**Table of electron affinity, ionisation energy and band gap for films with (110) faces**

Below are 9 films with (110) faces with their electron affinity, ionisation energy and band gap, each calculated with LAK using VASP 6.6.1. The structures were relaxed beforehand with r2SCAN.

```
crystal,crystal structure,film,electron affinity (eV),ionisation energy (eV),band gap (eV)
TaAlO4(110),I4_1md,4.6 Å,4.0,8.4,4.41
ZnS(110),zinc blende,7.7 Å,3.2,6.5,3.27
Nb2O5(110),C2/m,3.7 Å,4.1,7.1,3.01
SrCaTe2(110),P4/mmm,9.7 Å,2.4,4.8,2.39
GaP(110),zinc blende,7.7 Å,4.0,5.8,1.78
Cs2PtBr6(110),Fm-3m,15.0 Å,5.0,6.7,1.72
InAs(110),zinc blende,17.2 Å,4.2,5.2,0.99
HgS(110),zinc blende,10.4 Å,5.0,5.8,0.89
TiCoSb(110),half-Heusler,12.5 Å,4.0,4.4,0.39
```

The highest ionisation energy belongs to TaAlO4(110), the lowest to TiCoSb(110). Crystals with a larger band gap mostly have a higher ionisation energy. One exception: SrCaTe2(110) has a larger band gap than HgS(110) (2.39 eV against 0.89 eV), while its ionisation energy is lower (4.8 eV against 5.8 eV).